## Maximum shift of a host atom and outward shift of the neighbours for point defects in crystals that contain indium

Calculations with PBE in Quantum ESPRESSO gave the maximum shift of a host atom and outward shift of the neighbours shown here. The table contains 10 point defects in crystals that contain indium.

```
crystal     crystal structure                                                               defect  max. shift of a host atom (Å)  mean outward shift of neighbours (Å)
AlInAs2                 P-4m2  As vacancy, +2% biaxial strain in the (001) plane, cell of 31 atoms                           0.55                                 -0.07
GaInAsN                   R3m                                          N vacancy, cell of 27 atoms                           0.55                                 -0.55
GaIn3N4                  P3m1                           In vacancy (site 2 of 3), cell of 31 atoms                           0.32                                  0.20
Al2GaInO6                  R3                                         Ga vacancy, cell of 39 atoms                           0.21                                  0.17
AlGaIn2N4                P3m1                  N vacancy (next to 3 Al and 1 Ga), cell of 31 atoms                           0.18                                  0.06
GaIn2SbAs2               Imm2                                  Ga-on-Sb antisite, cell of 30 atoms                           0.17                                 -0.14
In2SbP                   P3m1                    In-on-Sb antisite (site 2 of 2), cell of 32 atoms                           0.15                                 -0.03
In2SbAs                  P3m1                                  In-on-As antisite, cell of 36 atoms                           0.10                                  0.10
YSc2InN4                 C2/m                                   Sc-on-Y antisite, cell of 32 atoms                           0.08                                 -0.08
SrIn2P2              P6_3/mmc                                  In-on-Sr antisite, cell of 30 atoms                           0.05                                 -0.05
```

For the 4 crystals that contain arsenic, the maximum shift of a host atom averages 0.34 Å. For all others it averages 0.17 Å. No clear link between the outward shift of the neighbours and the maximum shift of a host atom appears in these data.